# Table of films that contain phosphorus: mean nearest-neighbour distance, ionisation energy and band gap

With PBE in the unnamed plane-wave code, the mean nearest-neighbour distance, ionisation energy and band gap were calculated for 10 films that contain phosphorus. The results are listed in the table.

```
crystal            crystal structure                     film  mean nearest-neighbour distance (Å)  ionisation energy (eV)  band gap (eV)
ScPO4(100)                       I-4                   11.4 Å                               1.6052                     6.6            2.8
GaP(110)                 zinc blende                    3.9 Å                               2.3051                     5.6            1.9
Al5P3N2(11-20)                   R3m                    7.2 Å                               2.0930                     5.4            1.6
Ga3InP4(11-20)                  P3m1                    9.9 Å                               2.3823                     5.4            1.5
Al2Ga3AsP4(11-20)                R3m                    7.9 Å                               2.3656                     5.4            1.3
AlGaIn2P4(11-20)                P3m1                    6.1 Å                               2.4245                     5.6            1.2
Al3InSb2P2(010)                   Cm                    8.4 Å                               2.4647                     5.2            1.1
In2AsP(110)                        –   8 Å, As at the surface                               2.5731                     4.9            1.1
Cu2P2O7(110)                    C2/m                    5.2 Å                               1.6164                     7.0            0.3
AlGa2SbP2(010)                     –  12 Å, Sb at the surface                               2.3959                     4.3            0.2
```

The ionisation energy and the mean nearest-neighbour distance tend to move in opposite directions. A higher ionisation energy is mostly found with a smaller mean nearest-neighbour distance. One exception is AlGaIn2P4(11-20) compared with Al5P3N2(11-20): AlGaIn2P4(11-20) has the higher ionisation energy of the two (5.6 eV against 5.4 eV), yet its mean nearest-neighbour distance is larger (2.4245 Å against 2.0930 Å).